Here are density, formation energy and volume per atom for 15 crystals that contain boron. Every value was calculated with r2SCAN+SOC, using the unnamed code.

| crystal | structure | density (g/cm³) | formation energy (eV/atom) | volume per atom (Å³) |
|---|---|---|---|---|
| OsB2 | P6_3/mmc | 12.974 | −0.2050 | 9.0 |
| IrB2 | P6_3/mmc | 12.468 | −0.0526 | 9.5 |
| ThLaRu6B4 | P6/mmm | 10.441 | −0.5000 | 13.5 |
| ThB2C | R-3m | 8.906 | −0.6170 | 12.4 |
| MoB2 | P6/mmm | 7.453 | −0.2714 | 8.7 |
| ThB12 | Fm-3m | 5.479 | −0.2578 | 8.4 |
| ScIn2BN4 | P3m1 | 5.399 | −0.3940 | 13.1 |
| Ga2BC2 | I4/mmm | 5.308 | 0.6545 | 10.9 |
| B3SbAsP | P3m1 | 4.984 | 0.0261 | 14.4 |
| B6Sb2PN3 | P31m | 4.866 | 0.4875 | 10.8 |
| ScGa2BN4 | P3m1 | 4.817 | −0.7366 | 10.8 |
| B6SbP2N3 | P31m | 4.129 | 0.1210 | 9.7 |
| ScBN2 | R3m | 3.478 | −0.7858 | 10.0 |
| ScAl2BN4 | P3m1 | 3.338 | −1.2251 | 10.3 |
| SiB4 | R-3m | 2.548 | 0.2764 | 9.3 |

For these crystals, knowing the volume per atom tells you little about the density. The relation used throughout is simple: divide the mean atomic mass (in u) by the volume per atom (in Å³) and multiply by 1.6605 to get the density in g/cm³. For the 6 entries that contain nitrogen, the mean density comes to 4.338 g/cm³. The remaining crystals average 7.840 g/cm³. With only one element changing down its group, ScAl2BN4 3.338 g/cm³, ScGa2BN4 4.817 g/cm³, ScIn2BN4 5.399 g/cm³, the density rises each time.